### Density of states near the Fermi level, Fermi velocity, density and volume per atom of crystals of space group Fmmm

This page collects density of states near the Fermi level, Fermi velocity, density and volume per atom for 7 crystals of space group Fmmm. All values come from r2SCAN+rVV10 calculations in VASP 6.6.1.

```
crystal,DOS within 0.2 eV of the Fermi level (states/eV per atom),mean Fermi velocity (×10⁵ m/s),density (g/cm³),volume per atom (Å³)
CuO2,0.56,2.447,4.4,11.92
AgRe2,0.59,6.928,17.0,15.66
AuN2,0.61,3.980,8.3,14.97
Ta2Ag,0.63,4.705,14.8,17.55
AgW2,0.65,5.445,16.4,16.04
Nb2Ag,0.66,4.623,9.2,17.69
AuS2,0.94,3.210,6.5,22.11
```

AuS2 shows the largest volume per atom in the table, at 22.11 Å³, while CuO2 has the smallest, at 11.92 Å³. Crystals with a larger volume per atom mostly have a higher density of states near the Fermi level as well. Compare AgRe2 with AuN2: AgRe2 has the larger volume per atom, 15.66 Å³ against 14.97 Å³, while its density of states near the Fermi level of 0.59 states/eV per atom is lower than the 0.61 states/eV per atom of AuN2.